In the unnamed code, with PBEsol, the distance to the site's neighbours and change in volume per atom were calculated for 16 point defects in crystals that contain tellurium, and the table reports the results.

```
crystal        crystal structure                                          defect  mean distance to neighbours (Å)  change in volume (%)
Ge2TeS                        Cm  8.33% I, −2% biaxial strain in the (100) plane                           2.9368                   2.5
ZnCdTeSe                      Cm                                        16.7% Al                           2.6003                   1.7
Zn4BeTe2Se3                 Imm2                      Al-doped, cell of 30 atoms                           2.5558                   1.3
Cd5Te2SeS2                   R3m                      Br-doped, cell of 30 atoms                           2.8859                   0.5
Sn2Pb4Te5Se                 P3m1                      In-doped, cell of 36 atoms                           3.0760                  -0.4
Ga2CuAgTe2Se2                 C2                                          10% Zn                           2.5212                  -0.4
Y4TeSe2                     R-3m                                           25% P                           2.7518                  -0.4
Zr5Te4                      I4/m                                           4% Ta                           3.0756                  -0.6
ZnTe                    wurtzite                                        12.5% Fe                           2.5844                  -0.6
La4InTe3                  I4/mmm                      Ga-doped, cell of 32 atoms                           3.1155                  -0.7
Ge2BiSbTe5                    Cm                      Si-doped, cell of 36 atoms                           2.8790                  -1.5
CdTe                 zinc blende                      Ru-doped, cell of 32 atoms                           2.5690                  -1.6
In2SnTe                    I-42d                       P-doped, cell of 32 atoms                           2.6128                  -1.6
PdPt3TeS3                     Pm                                        16.7% Fe                           2.4518                  -1.7
PbTe                   rock salt                      Pt-doped, cell of 32 atoms                           2.8118                  -2.5
HgTe                 zinc blende                                        12.5% As                           2.5676                  -3.4
```

Across this set, the distance to the site's neighbours does not follow the change in volume per atom in any clear way. Among these crystals, Ga-doped La4InTe3 has the largest distance to the site's neighbours, at 3.1155 Å, while PdPt3TeS3 with 16.7% Fe has the smallest, at 2.4518 Å. Averaged over the 3 crystals that contain zinc, the distance to the site's neighbours comes to 2.5802 Å. For the others the mean is 2.7888 Å.